# Computed surface energy and mean nearest-neighbour distance across films that contain molybdenum

The table lists the surface energy and mean nearest-neighbour distance of 11 films that contain molybdenum, calculated with PBEsol in VASP.

```
crystal	crystal structure	film	surface energy (J/m²)	mean nearest-neighbour distance (Å)
MoPbO4(001)	I4_1/a	12.0 Å	0.3	1.90
Ni2Mo(110)	Immm	4.2 Å	2.5	2.45
MoAs2(100)	I4/mmm	5.0 Å	1.1	2.45
HfMoAs4(010)	Cm	5.0 Å	1.7	2.54
WMoSi2Ge2(110)	C2/m	6.0 Å	2.1	2.55
Ti2TaMo3(010)	Cmmm	4.6 Å	2.6	2.57
Ru3Mo(0001)	P6_3/mmc	6.5 Å	2.9	2.59
W3Mo4(110)	C2/m	8.6 Å	3.5	2.60
WMo2(001)	Fmmm	20.2 Å	3.2	2.68
TaMo2(001)	Cmcm	6.7 Å	3.2	2.68
TaNbW2Mo2(010)	Amm2	6.8 Å	3.2	2.71
```

The largest mean nearest-neighbour distance in the table belongs to TaNbW2Mo2(010), at 2.71 Å. The smallest mean nearest-neighbour distance belongs to MoPbO4(001), at 1.90 Å. Crystals with a larger mean nearest-neighbour distance tend to have a higher surface energy. The tendency does not hold for TaNbW2Mo2(010) and W3Mo4(110). Although TaNbW2Mo2(010) has the larger mean nearest-neighbour distance, 2.71 Å compared with 2.60 Å, its surface energy of 3.2 J/m² is lower than the 3.5 J/m² of W3Mo4(110).